# Comparing defect formation energy, maximum shift of a host atom and gap between filled and empty levels across phosphorus interstitials in crystals that contain phosphorus

All of the numbers in the following table come from calculations with r2SCAN, run in the unnamed plane-wave code. They give the defect formation energy, maximum shift of a host atom and gap between filled and empty levels of 8 phosphorus interstitials in crystals that contain phosphorus.

```
crystal     crystal structure                                                                      defect  defect formation energy (eV)  max. shift of a host atom (Å)  gap between filled and empty levels (eV)
Ga4AsP3                  Amm2                                            P interstitial, cell of 33 atoms                         3.857                           0.78                                      0.00
Ga2In6As7P                 Pm                                            P interstitial, cell of 33 atoms                         2.692                           1.27                                      0.00
In4PN3                  P-43m                                            P interstitial, cell of 33 atoms                         1.772                           1.16                                      0.00
GaP                      R-3m                                            P interstitial, cell of 29 atoms                         3.968                           1.24                                      0.00
AlGaPN                   P3m1  P interstitial, +0.8% biaxial strain in the (0001) plane, cell of 33 atoms                         2.459                           1.01                                      0.02
In6AsP5                  C222                                            P interstitial, cell of 25 atoms                         2.923                           1.12                                      0.06
Al4As3P                  Amm2                                            P interstitial, cell of 65 atoms                         3.066                           1.09                                      0.31
Ga4Sb2AsP                  Pm                                            P interstitial, cell of 33 atoms                         2.146                           1.44                                      0.35
```

It is worth checking whether the gap between filled and empty levels and the defect formation energy are related, but in this table there is no clear connection between them. The defects considered are neutral, and each energy is given for atoms that are exchanged with the pure elements.